Crystals that contain manganese: maximum atomic spin moment, mean nearest-neighbour distance and density

For 15 crystals that contain manganese, the table gives the maximum atomic spin moment, mean nearest-neighbour distance and density as calculated with PBEsol in VASP 6.6.1. We take the mean atomic mass from the formula, so it does not depend on the calculations.

| crystal | structure | max. spin moment of an atom (μB) | mean nearest-neighbour distance (Å) | density (g/cm³) | mean atomic mass (u) |
|---|---|---|---|---|---|
| Mn2MoGeO7 | Cm | 4.3 | 1.824 | 4.59 | 35.5 |
| Ti2MnNi3O8 | R-3m | 4.1 | 1.906 | 5.22 | 32.5 |
| MnPbO4 | Cmmm | 2.7 | 1.937 | 7.79 | 54.4 |
| VMnO3 | R32 | 4.0 | 1.960 | 5.10 | 30.8 |
| MnPb2O4 | I4/mmm | 2.5 | 2.102 | 9.73 | 76.2 |
| MnFe2Co3P3 | Amm2 | 2.7 | 2.198 | 7.58 | 48.5 |
| MnAs | zinc blende | 3.3 | 2.385 | 5.16 | 64.9 |
| Mn2PBr | R-3m | 2.7 | 2.419 | 5.63 | 55.2 |
| Mn2Co2Ni3Pd | Pmm2 | 3.2 | 2.456 | 9.41 | 63.8 |
| Mn3GaFe3P | P-4m2 | 2.1 | 2.470 | 8.04 | 54.1 |
| Mn5FeSn2 | Amm2 | 1.6 | 2.482 | 8.96 | 71.0 |
| Mn2Ni5Pt | Cmmm | 3.2 | 2.488 | 10.84 | 74.8 |
| MnZnAs | P4/nmm | 2.9 | 2.502 | 6.59 | 65.1 |
| MnZnSeS | R3m | 4.2 | 2.564 | 5.54 | 57.8 |
| Ta2MnFe | P4/mmm | 0.9 | 2.619 | 14.18 | 118.2 |

Of all crystals listed, Mn2MoGeO7 shows the largest maximum atomic spin moment, at 4.3 μB, while Ta2MnFe shows the smallest, at 0.9 μB. The density and the maximum atomic spin moment run in opposite directions, with a higher density generally going with a smaller maximum atomic spin moment. Compared with Mn3GaFe3P, Mn2Ni5Pt has a higher density (10.84 g/cm³ against 8.04 g/cm³) but a larger maximum atomic spin moment (3.2 μB against 2.1 μB), contrary to the trend. Separating the 4 crystals that contain iron from the rest gives mean values of maximum atomic spin moment of 1.8 μB and 3.4 μB, respectively.